## Lattice parameters b: results for crystals of space group Pm that contain antimony

This table holds lattice parameters b for 7 crystals of space group Pm that contain antimony. The calculations used LDA as implemented in VASP 6.6.1. Mean atomic masses come from the formulas, not from the calculations.

```
crystal     b (Å)  mean atomic mass (u)
ScBiSb2Te6   4.21                   126
AlIn5Sb6     4.55                   111
AlGa4InSb6   4.35                    96
Al2Ni4BiSb   3.84                    77
AlGaSbAs     4.15                    73
TaSbO5       3.81                    55
Ta2VSbO10    3.71                    50
```

The lattice parameter b is largest for AlIn5Sb6, with 4.55 Å, and smallest for Ta2VSbO10, with 3.71 Å. A larger lattice parameter b tends to go with a higher mean atomic mass. Compare AlIn5Sb6 and ScBiSb2Te6. AlIn5Sb6 has a larger lattice parameter b (4.55 Å, against 4.21 Å for ScBiSb2Te6), but a lower mean atomic mass (111 u, against 126 u).